Net spin moments per atom for a set of crystals of two elements

Below are net spin moments per atom for 10 crystals of two elements, as obtained from calculations with HISS in the unnamed code. Mean atomic masses are derived from the formulas, not from the calculations.

```
crystal              mean atomic mass (u)  net moment per atom (μB)
Gd2O3 (P-3m1)                        72.5                     2.800
GaNi3 (Cu3Au type)                   61.5                     0.319
CoCu (CsCl type)                     61.2                     1.204
FeNi3 (Cu3Au type)                   58.0                     1.522
LiNi8 (I4/mmm)                       52.9                     0.753
Mn3Si (Pm-3n)                        48.2                     3.123
V3Al (Pm-3n)                         45.0                     0.590
Co2B (antifluorite)                  42.9                     1.375
NiO (R-3m)                           37.3                     0.000
MnO (wurtzite)                       35.5                     2.500
```

- The largest net spin moment per atom in the table belongs to Mn3Si (3.123 μB), the smallest to NiO (0.000 μB).
- In this table, mean atomic mass and net spin moment per atom appear unrelated.
- Separating the 4 crystals that contain nickel from the others gives mean net spin moments per atom of 0.648 μB and 1.932 μB, respectively.